What follows is a table of 8 crystals of space group P3m1. The lattice parameter c and Fermi velocity given for each were calculated in Quantum ESPRESSO 7.5 with AM05.

```
crystal  c (Å)  mean Fermi velocity (×10⁵ m/s)
NbVC      4.72                             2.4
NbWC      4.76                             6.4
TaNbC     4.93                             3.5
NbMoCN    5.74                             3.6
TaMoCN    5.75                             3.7
TaMoCO    5.96                             3.9
TaMoCS    6.25                             5.3
TaMoAsC   6.60                             3.2
```

If one sorts the table by lattice parameter c, the Fermi velocity shows no clear pattern along the list. The Fermi velocity spans a range from 2.4 ×10⁵ m/s for NbVC up to 6.4 ×10⁵ m/s for NbWC. A similar lattice parameter c does not mean a similar Fermi velocity, as NbVC and NbWC show. Their lattice parameter c is 4.72 Å and 4.76 Å, their Fermi velocity 2.4 ×10⁵ m/s and 6.4 ×10⁵ m/s.